Calculated change in volume per atom, substitution energy and maximum gap near the Fermi level for point defects in crystals that contain gallium

The table below lists the change in volume per atom, substitution energy and maximum gap near the Fermi level of 14 point defects in crystals that contain gallium. All values were calculated with r2SCAN+rVV10 in the unnamed code.

```
crystal	crystal structure	defect	change in volume (%)	substitution energy (eV)	max. gap near the Fermi level (eV)
GaCuHg2S4	I-4	Al-doped, cell of 32 atoms	-0.63	-1.201	0.322
Ga2TeS2	I4_1md	Se-doped, cell of 30 atoms	-0.70	-0.338	2.395
Ga2Te5	I4/m	Al-doped, cell of 56 atoms	0.10	-0.335	1.175
GaP	zinc blende	V-doped, cell of 54 atoms	0.17	0.695	1.116
GaAlAs2	Cm	Zn-doped, cell of 36 atoms	-0.14	1.000	1.615
Ga2Ag2TeSe3	Fmm2	Pb-doped, cell of 32 atoms	1.69	1.061	0.254
AlGa3P4	P-43m	Si-doped, cell of 32 atoms	-0.85	1.658	1.775
Ga3InS4	P3m1	Pb-doped, cell of 32 atoms	1.23	1.981	0.654
AlGa7Se5S3	P3m1	Ge-doped, cell of 48 atoms	0.38	2.058	0.640
Ga2Se3	I4_1md	Sb-doped, cell of 40 atoms	1.32	2.123	1.397
Ga2S3	Cc	Pb-doped, cell of 30 atoms	3.38	2.233	1.353
GaN	zinc blende	As-doped, cell of 54 atoms	2.94	3.600	1.457
Zn2GaNO2	Cmc2_1	Pb-doped, cell of 36 atoms	3.17	3.936	0.589
ZnGa2O4	spinel	Pb-doped, cell of 28 atoms	5.11	4.832	1.808
```

- Of all the crystals in the table, Pb-doped ZnGa2O4 had the highest substitution energy (4.832 eV), and Al-doped GaCuHg2S4 had the lowest substitution energy (-1.201 eV).
- When the crystals were compared, those with a larger change in volume per atom mostly also had a higher substitution energy.
- An exception to this was Al-doped Ga2Te5: its change in volume per atom (0.10 %) was larger than that of Si-doped AlGa3P4 (-0.85 %), but its substitution energy (-0.335 eV) was lower than that of Si-doped AlGa3P4 (1.658 eV).
- Averaged over the 3 crystals that contain tellurium, the substitution energy was 0.129 eV. For the other crystals it was 2.083 eV.

The defects were neutral, and their energies were taken for atoms exchanged with the pure elements.